### Computed mean nearest-neighbour distance and degree of spin polarisation near the Fermi level across crystals that contain sulfur

For 13 crystals that contain sulfur, mean nearest-neighbour distance and degree of spin polarisation near the Fermi level were calculated with VASP at the rev-vdW-DF2 level, and the results are collected below. Whether each of these crystals can actually be made is not shown by such calculations. Some of them exist only on paper.

```
crystal    structure  mean nearest-neighbour distance (Å)  degree of spin polarisation (%)
MnS2            R-3m                               2.3185                             11.6
ReSnSeS3        P3m1                               2.5189                             62.7
FeAsSO2         Pmm2                               1.9826                             28.8
CrPS3           C2/m                               2.1732                              4.0
TaFeTe2S2      P-6m2                               2.5607                             10.2
NbFeTe2S2      P-6m2                               2.5591                             10.3
CrPtS4          P2/m                               2.3693                             41.4
VSnSe2S2       P-3m1                               2.5469                             69.9
VP2S6             R3                               2.0882                            100.0
FeWSeS3         P3m1                               2.3706                             45.4
CoBiSO2         Pmm2                               2.0532                             38.0
TaReSe2S2      P-6m2                               2.5011                             18.9
VSn2SeS5        P3m1                               2.5312                             90.6
```

For degree of spin polarisation near the Fermi level, the range runs from 4.0 % for CrPS3 up to 100.0 % for VP2S6. As far as this table goes, knowing the degree of spin polarisation near the Fermi level says little about the mean nearest-neighbour distance. Of the crystals listed, 3 contain vanadium. Their mean degree of spin polarisation near the Fermi level is 86.8 %, while the remaining ones average 27.1 %.